The table lists the density, mean nearest-neighbour distance, formation energy and effective electron mass of 8 crystals that contain tantalum, which we calculate with PBE in ABINIT.

```
crystal            density (g/cm³)  mean nearest-neighbour distance (Å)  formation energy (eV/atom)  electron mass (mₑ)
K2TaNbO6 (P4mm)               5.64                                2.114                      -2.578                0.42
TaBi2SbO8 (Immm)              8.01                                2.049                      -1.597                0.38
Mg2TaAlO6 (Fm-3m)             5.29                                2.033                      -2.454                0.31
Na2TaNbO6 (R3)                5.62                                2.025                      -2.562                0.76
ScTiTaO6 (P4_2nm)             5.90                                1.987                      -3.108                2.04
TiTaGaO6 (P4_2nm)             6.63                                1.980                      -2.586                1.03
TaAlO4 (Cmmm)                 7.12                                1.959                      -2.859                0.86
TiTaAlO6 (P4_2nm)             6.15                                1.940                      -2.926                1.37
```

Where the mean nearest-neighbour distance is larger, the effective electron mass is usually smaller. One exception involves K2TaNbO6 and Mg2TaAlO6. The mean nearest-neighbour distance of K2TaNbO6 is larger (2.114 Å against 2.033 Å), but its effective electron mass is larger (0.42 mₑ against 0.31 mₑ).

As is usual for PBE, the volumes are slightly too large and the densities slightly too low. The calculations do not tell whether each of these crystals can actually be made. Some of them exist only on paper.